Calculated mean nearest-neighbour distance, maximum zone-centre phonon frequency without LO shift and density for crystals of space group P-3m1

We calculated the mean nearest-neighbour distance, maximum zone-centre phonon frequency without LO shift and density of 18 crystals of space group P-3m1 with MACE-MPA-0, using MACE. The results are shown in the table below.

| crystal | mean nearest-neighbour distance (Å) | max. phonon at Γ, no LO shift (cm⁻¹) | density (g/cm³) |
|---|---|---|---|
| In2Au2Sn | 2.86 | 121 | 10.00 |
| Sr2NbBiTe6 | 3.01 | 139 | 5.53 |
| K3IBr2 | 3.41 | 144 | 2.76 |
| NiRuBi2 | 2.74 | 154 | 11.89 |
| CrPtSe2 | 2.67 | 176 | 8.82 |
| AlAuTe2 | 2.91 | 195 | 7.86 |
| CoAg | 2.57 | 228 | 9.39 |
| NiPtS2 | 2.45 | 232 | 8.76 |
| Fe3Ni6Si2Ge | 2.44 | 277 | 7.68 |
| Ti3Al2Mo | 2.70 | 335 | 5.13 |
| HfW2CN2 | 2.19 | 440 | 14.90 |
| TiTaN2 | 2.18 | 463 | 10.25 |
| ScIn2N3 | 2.31 | 535 | 7.01 |
| Ca2MgO3 | 2.31 | 545 | 3.36 |
| Zr2HfO6 | 2.21 | 630 | 7.49 |
| Zr2HfGe3O9 | 2.10 | 877 | 5.41 |
| Ca3HfTi2O9 | 2.07 | 886 | 4.75 |
| K3LiCr2O8 | 1.94 | 964 | 2.68 |

As a rule, crystals with a larger mean nearest-neighbour distance have a lower maximum zone-centre phonon frequency without LO shift, though the rule does not hold in every case. One exception is given by Ca2MgO3 and HfW2CN2, with values of mean nearest-neighbour distance of 2.31 Å and 2.19 Å and values of maximum zone-centre phonon frequency without LO shift of 545 cm⁻¹ and 440 cm⁻¹. Here the crystal with the larger mean nearest-neighbour distance, Ca2MgO3, has the higher maximum zone-centre phonon frequency without LO shift.